## Calculated values: lattice parameter b and lattice parameter a of crystals of space group Imm2 that contain bromine

The following 6 crystals of space group Imm2 that contain bromine are shown with lattice parameter b and lattice parameter a. The calculations used r2SCAN and were run in VASP 6.6.1. The mean atomic mass was not calculated with the other values. It is taken from the formula.

```
crystal,b (Å),a (Å),mean atomic mass (u)
CsRbSnI5Br,8.3020,8.26,116.8
CsRbSiI5Br,8.1194,8.07,106.8
CsRbPdBr5Cl,7.4606,7.41,84.4
CsRbPdIBr5,7.7616,7.67,94.6
CsRbPdBrCl5,7.3169,7.25,64.7
CsRbPdBr5F,7.4612,7.31,82.6
```

The lattice parameter b ranges from 7.3169 Å for CsRbPdBrCl5 to 8.3020 Å for CsRbSnI5Br. A higher mean atomic mass goes with a larger lattice parameter b in most cases here. Not every pair fits. For CsRbPdBr5Cl the mean atomic mass is 84.4 u, for CsRbPdBr5F it is 82.6 u, so CsRbPdBr5Cl has the higher mean atomic mass. Its lattice parameter b, 7.4606 Å, is still smaller than that of CsRbPdBr5F, 7.4612 Å. Averaged over the 3 crystals that contain iodine, the lattice parameter b is 8.0610 Å. For the others it is 7.4129 Å.